# Crystals of four elements and their minimum direct gap, elastic constant C44 and elastic constant C12

We consider here 11 crystals of four elements, whose minimum direct gap, elastic constant C44 and elastic constant C12 were computed with r2SCAN in VASP 6.6.1 and are listed in the table that follows. It should be borne in mind that such calculations say nothing about whether every one of these crystals can be synthesised. Some are purely hypothetical.

| crystal | structure | minimum direct gap (eV) | C44 (GPa) | C12 (GPa) |
|---|---|---|---|---|
| Mg4HfSiO8 | F-43m | 5.3 | 88.7 | 125.1 |
| Ba2HfTiO6 | P4mm | 3.0 | 106.4 | 95.9 |
| Cs2AgBiBr6 | Fm-3m | 2.7 | 8.0 | 16.5 |
| Cs2AgSbBr6 | Fm-3m | 2.2 | 8.7 | 16.9 |
| Mg2AlCuSe4 | I-42m | 2.0 | 29.8 | 49.5 |
| Al4CSN2 | I-42m | 1.4 | 139.0 | 115.8 |
| Al4GaAs3N2 | I-4m2 | 1.4 | 69.1 | 56.5 |
| Mg2HgSeS2 | P3m1 | 1.1 | 15.3 | 43.2 |
| Sr6BiAsN2 | Fm-3m | 0.7 | 38.6 | 19.2 |
| Be3HgSeS3 | P3m1 | 0.6 | 33.4 | 48.0 |
| Al3GaSbAs3 | R3m | 0.6 | 35.8 | 39.7 |

No crystal in the table exceeds Al4CSN2 in elastic constant C44 (139.0 GPa), and none falls below Cs2AgBiBr6 (8.0 GPa). Taken as a whole, the table shows the elastic constant C12 increasing with the elastic constant C44, albeit not in every case.

Compare Sr6BiAsN2 with Mg2AlCuSe4: the elastic constant C44 is higher for Sr6BiAsN2 (38.6 GPa, against 29.8 GPa), whereas the elastic constant C12 is lower (19.2 GPa, against 49.5 GPa). If one separates the 3 crystals that contain nitrogen from the others, the mean elastic constant C44 is 82.2 GPa in the first group and 40.8 GPa in the second.